### Computed effective hole mass and minimum direct gap of crystals that contain oxygen

For 14 crystals that contain oxygen I ran SCAN+rVV10 calculations in VASP. The table gives the resulting effective hole mass and minimum direct gap. The mean atomic mass follows from the formula alone.

```
crystal,hole mass (mₑ),minimum direct gap (eV),mean atomic mass (u)
Ba4SrO5 (I4/m),0.98,2.432,71.69
TaAgO3 (cubic perovskite),1.60,2.553,67.36
Ba4CaO5 (I4/m),0.96,2.475,66.94
LaTaSn2O6 (Fm-3m),0.46,1.496,65.33
GaWBiO6 (P312),0.56,2.001,62.06
ScTaSn2O6 (Fm-3m),0.40,2.176,55.93
GaBiTeO6 (P312),0.61,2.816,55.81
TeO2 (P4_12_12),2.82,3.346,53.20
GaBiSeO6 (P312),0.56,1.918,50.41
GaBiSO6 (P312),0.60,2.742,45.20
ZnO (wurtzite),0.54,1.135,40.69
Al2CO (I-42d),1.30,2.700,20.49
Al2CO (R-3m),0.62,1.202,20.49
SiO2 (I-42d),3.68,6.467,20.03
```

The minimum direct gap and the effective hole mass tend to rise together in this table. One exception: ScTaSn2O6 has a larger minimum direct gap than Al2CO (R-3m), 2.176 eV against 1.202 eV, but its effective hole mass is smaller, 0.40 mₑ against 0.62 mₑ.

The effective hole mass is largest for SiO2, with 3.68 mₑ, and smallest for ScTaSn2O6, with 0.40 mₑ. GaBiSO6 0.60 mₑ, GaBiSeO6 0.56 mₑ, GaBiTeO6 0.61 mₑ: one element moves down the periodic table, and the effective hole mass goes up and down.